### Table of lattice parameter a and formation energy for crystals of space group Pmm2 that contain phosphorus

The 10 crystals of space group Pmm2 that contain phosphorus in the table come with their lattice parameter a and formation energy. These are PET-OMat-S results from UPET 0.3.1.

| crystal | a (Å) | formation energy (eV/atom) |
|---|---|---|
| GaTlAsP | 4.141 | -0.07 |
| In6As4PN | 4.205 | -0.12 |
| Ga2In2AsP3 | 4.076 | -0.29 |
| Ga4As3P | 4.025 | -0.35 |
| VRe3P4 | 3.224 | -0.39 |
| Ga6AsP5 | 3.921 | -0.40 |
| Al3GaAsP3 | 3.933 | -0.53 |
| TaVMo2P4 | 3.220 | -0.76 |
| Ta2NbCrP4 | 3.283 | -0.76 |
| Ta3VP4 | 3.271 | -0.86 |

The largest lattice parameter a in the table belongs to In6As4PN, at 4.205 Å. The smallest belongs to TaVMo2P4, at 3.220 Å. The lattice parameter a tends to follow the formation energy. Higher values of one mostly come with higher values of the other. An example against the trend: VRe3P4 has a formation energy of -0.39 eV/atom, Al3GaAsP3 one of -0.53 eV/atom. The lattice parameter a of VRe3P4 is 3.224 Å, which is smaller than 3.933 Å for Al3GaAsP3. Among the entries, 6 contain arsenic. Their lattice parameter a averages 4.050 Å, while the other crystals average 3.250 Å.